Table of density of states near the Fermi level, substitution energy and maximum atomic spin moment for scandium-doped crystals

The density of states near the Fermi level, substitution energy and maximum atomic spin moment shown here for 8 scandium-doped crystals come from PBEsol calculations run in VASP 6.6.1.

```
crystal    crystal structure                                                               defect  DOS within 0.4 eV of the Fermi level (states/eV per atom)  substitution energy (eV)  max. spin moment of an atom (μB)
CaTaFe4                F-43m                                           Sc-doped, cell of 24 atoms                                                       0.85                    -0.621                              1.65
MnRu2Sb              Heusler                                           Sc-doped, cell of 32 atoms                                                       0.50                    -2.132                              3.44
V3CrO8                  Cmmm                                           Sc-doped, cell of 24 atoms                                                       0.34                    -2.105                              2.27
ZrCoNiSi2              I-4m2                                           Sc-doped, cell of 25 atoms                                                       0.66                     0.181                              0.40
CrO2                P4_2/mnm                                           Sc-doped, cell of 24 atoms                                                       0.37                    -2.659                              2.08
NbCo4Mo                F-43m                                           Sc-doped, cell of 24 atoms                                                       1.63                    -0.072                              0.03
Co                       fcc                                           Sc-doped, cell of 27 atoms                                                       1.13                     0.007                              1.61
ZrFe2               I4_1/amd  Sc-doped, −1.5% biaxial strain in the (001) plane, cell of 24 atoms                                                       0.95                    -0.049                              1.69
```

In most cases, the crystals whose density of states near the Fermi level is higher have a smaller maximum atomic spin moment. Sc-doped ZrFe2 and Sc-doped ZrCoNiSi2 go against this tendency. The density of states near the Fermi level of Sc-doped ZrFe2 is higher (0.95 states/eV per atom against 0.66 states/eV per atom), but its maximum atomic spin moment is larger (1.69 μB against 0.40 μB). Of all entries, Sc-doped MnRu2Sb has the largest maximum atomic spin moment, at 3.44 μB, and Sc-doped NbCo4Mo the smallest, at 0.03 μB.

Defect energies refer to neutral defects and to atoms exchanged with the pure elements.